The bulk modulus and volume per atom of crystals of three elements

The following table lists 16 crystals of three elements together with their bulk modulus and volume per atom, values that were obtained from PBEsol calculations carried out in VASP 6.6.1.

| crystal | structure | bulk modulus (GPa) | volume per atom (Å³) |
|---|---|---|---|
| Cs2PdC2 | P-3m1 | 33.00 | 28.363 |
| ZnIn2Se4 | I-4 | 34.34 | 26.512 |
| Ag4I3Br | Pm-3m | 48.42 | 25.863 |
| MgAuSb | half-Heusler | 80.04 | 22.372 |
| GaB3Sb4 | P-43m | 86.92 | 20.340 |
| ScCuS2 | I-42d | 78.44 | 20.299 |
| LaScAl4 | F-43m | 78.10 | 20.004 |
| PdSeS | Pca2_1 | 46.50 | 19.801 |
| TiOsTe | half-Heusler | 176.24 | 18.959 |
| TiGaAu | half-Heusler | 132.98 | 18.135 |
| Na2PdC2 | P-3m1 | 48.94 | 17.944 |
| Ca4SeO3 | Pm-3m | 81.58 | 17.136 |
| Li2AuGe | F-43m | 72.02 | 14.503 |
| Nb5Co4W | P4/mmm | 228.79 | 14.304 |
| CdCoO2 | P-4m2 | 125.50 | 13.427 |
| TiCo2Mo | Cmmm | 235.22 | 12.480 |

- Of all the crystals listed, TiCo2Mo shows the highest bulk modulus (235.22 GPa), while the lowest bulk modulus belongs to Cs2PdC2 (33.00 GPa).
- Looking across the table, the bulk modulus is mostly lower where the volume per atom is larger, even if this does not hold for every pair of crystals.
- The comparison between GaB3Sb4 and Na2PdC2 does not fit this picture. The volume per atom of GaB3Sb4 is 20.340 Å³, larger than the 17.944 Å³ of Na2PdC2, but the bulk modulus of GaB3Sb4 is higher, at 86.92 GPa compared with 48.94 GPa.
- The mean bulk modulus is 196.50 GPa among the 3 crystals that contain cobalt and 76.73 GPa among those that do not.
- Li2AuGe and Nb5Co4W have nearly the same volume per atom, 14.503 Å³ and 14.304 Å³, yet their values of bulk modulus differ clearly, at 72.02 GPa and 228.79 GPa.